### Sulfur-doped crystals: gap between filled and empty levels and substitution energy

We calculated the gap between filled and empty levels and substitution energy of 18 sulfur-doped crystals. The method was PBEsol, and the runs were done in the unnamed plane-wave code.

| crystal | crystal structure | defect | gap between filled and empty levels (eV) | substitution energy (eV) |
|---|---|---|---|---|
| AlCuSe2 | I-42d | S-doped, cell of 32 atoms | 1.0 | -0.435 |
| In2SbAs | I-42d | S-doped, cell of 32 atoms | 0.0 | -0.140 |
| Ga6In2Sb3As5 | P3m1 | S-doped, cell of 48 atoms | 0.0 | 0.183 |
| ScInN2 | Pmn2_1 | S-doped, cell of 32 atoms | 0.0 | 0.522 |
| Sc2InN3 | P-3m1 | S-doped, cell of 24 atoms | 0.0 | 1.314 |
| InAgSe2O8 | C2/m | S-doped, cell of 48 atoms | 0.8 | 1.536 |
| InCuO2 | R-3m | S-doped, cell of 28 atoms | 0.4 | 2.276 |
| CdSnO3 | R-3 | S-doped, cell of 40 atoms | 0.7 | 2.604 |
| KZn2BBr2O3 | R32 | S-doped, cell of 36 atoms | 3.4 | 2.839 |
| CsHClF | Ima2 | S-doped, cell of 32 atoms | 0.6 | 3.199 |
| LiCl | Immm | S-doped, +1.5% biaxial strain in the (110) plane, cell of 54 atoms | 0.2 | 3.346 |
| Cs5RbCl6 | P-3m1 | S-doped, cell of 36 atoms | 0.0 | 3.533 |
| YGaO3 | P6_3cm | S-doped, cell of 30 atoms | 2.5 | 3.576 |
| SiO2 | P1 | S-doped, cell of 60 atoms | 4.9 | 3.692 |
| Sr3Ti2O7 | I4/mmm | S-doped, cell of 48 atoms | 1.5 | 3.994 |
| Ta2O5 | Cmmm | S-doped, cell of 42 atoms | 1.7 | 4.019 |
| PH4F | P6_3mc | S-doped, cell of 36 atoms | 0.0 | 4.834 |
| Si3N4 | P6_3/m | S-doped, cell of 42 atoms | 0.0 | 5.540 |

S-doped Si3N4 has the highest substitution energy here, 5.540 eV. S-doped AlCuSe2 has the lowest, -0.435 eV. The gap between filled and empty levels and the substitution energy do not track each other here. Knowing one tells you little about the other. Now split the table. 6 crystals contain indium. Their mean substitution energy is 0.949 eV. The others average 3.395 eV. These are neutral defects. Their energies count atoms as exchanged with the pure elements.